This table gives calculated values of the outward shift of the neighbours and maximum shift of a host atom for 15 point defects in crystals that contain zinc. The calculations used MACE-MPA-0 and were carried out in MACE.

```
crystal      crystal structure                                                       defect  mean outward shift of neighbours (Å)  max. shift of a host atom (Å)
ZnTe               zinc blende                                 Te vacancy, cell of 31 atoms                                   0.0                          0.984
ZnIn2S4                      –            S vacancy (next to 3 Zn), sheet, cell of 27 atoms                                   0.6                          0.654
Mg3Zn5O8                  P3m1                    O vacancy (site 7 of 8), cell of 47 atoms                                  −0.3                          0.327
ZnCdHgS3                  P3m1                   Cd vacancy (site 2 of 2), cell of 35 atoms                                  −0.2                          0.188
ZnCd3Te2Se2               P3m1  Cd-on-Se antisite (next to 1 Cd and 3 Zn), cell of 32 atoms                                   0.1                          0.186
Zn3CdO4                     Cm                   Cd vacancy (site 2 of 2), cell of 31 atoms                                   0.1                          0.172
MgZn                  P6_3/mmc                   Mg vacancy (6-fold site), cell of 35 atoms                                  −0.2                          0.167
Mg2Zn4Te5Se               P3m1            Zn-on-Mg antisite (site 1 of 2), cell of 36 atoms                                  −0.1                          0.166
HfZn2              cubic Laves                                 Hf vacancy, cell of 23 atoms                                   0.0                          0.165
Zn3Cd3SeS5                  Cm            Zn-on-Cd antisite (next to 4 S), cell of 24 atoms                                  −0.1                          0.163
Li6ZnO4               P4_2/nmc            Zn-on-Li antisite (site 2 of 2), cell of 44 atoms                                   0.0                          0.099
ZnAl6                     R-3m                   Al vacancy (site 1 of 3), cell of 27 atoms                                   0.0                          0.087
MgZn4CdO6                 P2/m                    O vacancy (site 3 of 4), cell of 23 atoms                                   0.0                          0.046
MgZnO2                    R-3m                          Mg-on-Zn antisite, cell of 28 atoms                                   0.0                          0.029
MgZn2CdO4                 P3m1            Mg-on-Zn antisite (site 2 of 2), cell of 32 atoms                                   0.0                          0.025
```

Within this table, the outward shift of the neighbours and the maximum shift of a host atom show no clear relation to each other. The values of the maximum shift of a host atom span the interval between 0.025 Å, found for the Mg-on-Zn antisite in MgZn2CdO4, and 0.984 Å, found for the Te vacancy in ZnTe. The 3 crystals that contain tellurium have a mean maximum shift of a host atom of 0.445 Å, while the remaining crystals have a mean of 0.177 Å.